## Crystals that contain cobalt and their maximum zone-centre phonon frequency without LO shift, density and mean nearest-neighbour distance

The table lists the maximum zone-centre phonon frequency without LO shift, density and mean nearest-neighbour distance of 20 crystals that contain cobalt, as calculated with LDA in CP2K 2026.2.

| crystal | max. phonon at Γ, no LO shift (cm⁻¹) | density (g/cm³) | mean nearest-neighbour distance (Å) |
|---|---|---|---|
| CoNiO2 (R-3m) | 754 | 6.90 | 1.801 |
| Al2CoO4 (spinel) | 780 | 4.59 | 1.900 |
| CoSi2 (fluorite) | 347 | 5.21 | 2.284 |
| CoNi4Si10 (I4/m) | 417 | 5.10 | 2.289 |
| CoSi (CsCl type) | 284 | 7.10 | 2.365 |
| MnCoSe (half-Heusler) | 269 | 7.76 | 2.375 |
| MnCo (WC type) | 330 | 9.67 | 2.385 |
| Al3CoCu (P3m1) | 388 | 5.05 | 2.386 |
| Al2Co (P-3m1) | 355 | 4.87 | 2.400 |
| CoSe (NiAs type) | 254 | 8.34 | 2.403 |
| FeCo (CsCl type) | 264 | 8.90 | 2.405 |
| MnCo2Ge (Heusler) | 283 | 9.32 | 2.422 |
| GaCo (CsCl type) | 249 | 9.54 | 2.441 |
| TiAlCo2 (P4/mmm) | 411 | 6.90 | 2.470 |
| MnCoTe (half-Heusler) | 257 | 8.44 | 2.490 |
| Al3Co (P4/mmm) | 323 | 4.34 | 2.493 |
| CoSb (NiAs type) | 274 | 9.32 | 2.547 |
| TiCo2Sn (Heusler) | 229 | 8.99 | 2.575 |
| TiCo2Bi (Heusler) | 190 | 11.16 | 2.626 |
| Co2Sn3Pb (Fmm2) | 214 | 10.59 | 2.689 |

- Among the crystals listed, Al2CoO4 has the highest maximum zone-centre phonon frequency without LO shift, at 780 cm⁻¹, and TiCo2Bi the lowest, at 190 cm⁻¹.
- In most cases, the density is lower where the maximum zone-centre phonon frequency without LO shift is higher.
- An exception is formed by MnCo and CoSe: MnCo has the higher maximum zone-centre phonon frequency without LO shift (330 cm⁻¹ against 254 cm⁻¹), yet its density is higher (9.67 g/cm³ against 8.34 g/cm³).
- A mean maximum zone-centre phonon frequency without LO shift of 451 cm⁻¹ is found for the 5 crystals that contain aluminium. The others average 308 cm⁻¹.